On the formation energy and volume per atom of crystals that contain tin

The table lists the formation energy and volume per atom of 7 crystals that contain tin, calculated with PBE in VASP 6.6.1.

| crystal | structure | formation energy (eV/atom) | volume per atom (Å³) |
|---|---|---|---|
| MgCdSn2O4 | Imm2 | -1.387 | 18.2 |
| Sm3Co2Sn7 | Cmmm | -0.493 | 23.9 |
| Nd3Ni2Sn7 | Cmmm | -0.571 | 24.4 |
| Sn5Sb | Cm | 0.035 | 28.6 |
| Mg3SiSn2N6 | P31m | -0.473 | 13.1 |
| Dy4VFe3Sn7 | Pmm2 | -0.251 | 22.7 |
| TbNi3Sn2 | P-62m | -0.446 | 17.6 |

Across the table, the volume per atom gave no clear indication of the formation energy. At the top of the range in formation energy stood Sn5Sb with 0.035 eV/atom, and at the bottom MgCdSn2O4 with -1.387 eV/atom.